## A table of densities of states near the Fermi level for crystals of three elements

We calculated the densities of states near the Fermi level of 6 crystals of three elements with PW91, using VASP 6.6.1, and collected the results in the table below. Relaxation of the structures was done separately, with LDA. Unlike the other columns, the mean atomic mass needs no calculation. The formula gives it.

```
crystal  structure  DOS within 0.2 eV of the Fermi level (states/eV per atom)  mean atomic mass (u)
InAuSn          Cm                                                        0.3                 143.5
Hf2CN         R-3m                                                        0.2                  95.7
WMoSi4        C2/m                                                        0.1                  65.4
BeGeAs2        R3m                                                        0.0                  57.9
Ni2SiGe     P2_1/m                                                        0.3                  54.5
TiTaAl6       Cmmm                                                        0.3                  48.8
```

Knowing the mean atomic mass of a crystal in this table says little about its density of states near the Fermi level.